The table lists the bulk modulus, density and shear modulus of 15 crystals of three elements, calculated with MACE-MPA-0 in MACE.

```json
[
  {"crystal": "Ti3NbN4 (Cmmm)", "bulk modulus (GPa)": 262, "density (g/cm³)": 6.15, "shear modulus (GPa)": 142},
  {"crystal": "MoSiGe (P4mm)", "bulk modulus (GPa)": 191, "density (g/cm³)": 7.51, "shear modulus (GPa)": 142},
  {"crystal": "Nb2BAs (P6_3/mmc)", "bulk modulus (GPa)": 203, "density (g/cm³)": 7.61, "shear modulus (GPa)": 107},
  {"crystal": "HfTaSi (Fmmm)", "bulk modulus (GPa)": 179, "density (g/cm³)": 12.37, "shear modulus (GPa)": 88},
  {"crystal": "NiCuRu (I4mm)", "bulk modulus (GPa)": 193, "density (g/cm³)": 10.07, "shear modulus (GPa)": 82},
  {"crystal": "SrMgB8 (Pmn2_1)", "bulk modulus (GPa)": 148, "density (g/cm³)": 3.31, "shear modulus (GPa)": 81},
  {"crystal": "ZnBeO2 (Pmn2_1)", "bulk modulus (GPa)": 156, "density (g/cm³)": 4.70, "shear modulus (GPa)": 75},
  {"crystal": "ZrNbO4 (P2_1)", "bulk modulus (GPa)": 163, "density (g/cm³)": 5.90, "shear modulus (GPa)": 71},
  {"crystal": "Sr3SnO (Pm-3m)", "bulk modulus (GPa)": 46, "density (g/cm³)": 4.80, "shear modulus (GPa)": 37},
  {"crystal": "MgScAu6 (P-3m1)", "bulk modulus (GPa)": 109, "density (g/cm³)": 14.28, "shear modulus (GPa)": 30},
  {"crystal": "Cd4Se3S (Pm-3m)", "bulk modulus (GPa)": 61, "density (g/cm³)": 6.49, "shear modulus (GPa)": 28},
  {"crystal": "Ga3InSb4 (Cm)", "bulk modulus (GPa)": 47, "density (g/cm³)": 5.38, "shear modulus (GPa)": 24},
  {"crystal": "Sb4Te3Se3 (C2/m)", "bulk modulus (GPa)": 20, "density (g/cm³)": 5.75, "shear modulus (GPa)": 11},
  {"crystal": "CsSnCl3 (cubic perovskite)", "bulk modulus (GPa)": 22, "density (g/cm³)": 3.34, "shear modulus (GPa)": 11},
  {"crystal": "Ca2MgTe3 (Cc)", "bulk modulus (GPa)": 30, "density (g/cm³)": 3.27, "shear modulus (GPa)": 8}
]
```

MoSiGe and NiCuRu have nearly the same bulk modulus (191 GPa and 193 GPa) but clearly different shear moduli (142 GPa and 82 GPa). As the bulk modulus rises, the shear modulus mostly rises too, though not in every case.

Despite a bulk modulus of 163 GPa, higher than the 148 GPa of SrMgB8, ZrNbO4 has a shear modulus of 71 GPa, which is lower than the 81 GPa of SrMgB8. Averaged over the 3 entries that contain niobium, the shear modulus is 107 GPa. For the rest it is 51 GPa.